**Films with (110) faces: density of states near the Fermi level and work function**

Listed here are 11 films with (110) faces with their density of states near the Fermi level and work function, as calculated with PBE in SIESTA 5.4.2. Before these calculations I relaxed the crystal structures with a different method, LDA.

```
crystal        crystal structure                     film  DOS within 0.2 eV of the Fermi level (states/eV per atom)  work function (eV)
Fe2CoNi(110)              P4/mmm                    5.1 Å                                                        1.1                4.40
Mo(110)                      bcc                    6.6 Å                                                        1.0                4.40
NiPtSi2(110)                P4mm                    4.6 Å                                                        0.2                4.85
HgPd(110)                      –  11 Å, Hg at the surface                                                        0.4                3.85
MnCo2Si(110)             Heusler                    3.9 Å                                                        0.9                4.49
Fe3NiB2(110)                Fmm2                    3.5 Å                                                        0.7                4.23
FeCoNiPt(110)               P4mm                    3.7 Å                                                        1.0                4.76
TiNiCu(110)                 I4mm                    8.7 Å                                                        0.6                4.26
Ru(110)                      fcc                   13.2 Å                                                        1.1                4.09
AlAu2(110)                I4/mmm                    9.4 Å                                                        0.2                4.66
MnIr(110)                 P4/mmm                    3.7 Å                                                        1.5                4.66
```

The density of states near the Fermi level does not follow the work function in any clear way here.